Table lists 8 crystals of three elements with minimum direct gaps, calculated with PBE+D2 in Quantum ESPRESSO 7.5. Geometry from a prior relaxation with r2SCAN. The mean atomic mass needs no calculation and is given from the formula.

| crystal | mean atomic mass (u) | minimum direct gap (eV) |
|---|---|---|
| NaSnN (P6_3mc) | 51.9 | 1.3 |
| In2BN3 (P6_3mc) | 47.1 | 0.4 |
| LiSnN (P6_3mc) | 46.6 | 1.8 |
| Al2InN3 (Cmc2_1) | 35.1 | 1.6 |
| V2CdO6 (C2/m) | 34.5 | 2.6 |
| Y2Si2O7 (C2/m) | 31.5 | 5.0 |
| SiGeO4 (P2_1/c) | 27.5 | 3.2 |
| Si2GeO6 (C222) | 25.0 | 4.8 |

- The largest minimum direct gap belongs to Y2Si2O7 (5.0 eV) and the smallest to In2BN3 (0.4 eV).
- Crystals with a larger minimum direct gap mostly have a lower mean atomic mass.
- NaSnN vs In2BN3: the minimum direct gap of NaSnN is larger (1.3 eV vs 0.4 eV), its mean atomic mass higher (51.9 u vs 47.1 u). Contrary to the trend.
- 3 crystals contain silicon. Their mean minimum direct gap is 4.3 eV, against 1.5 eV for the rest.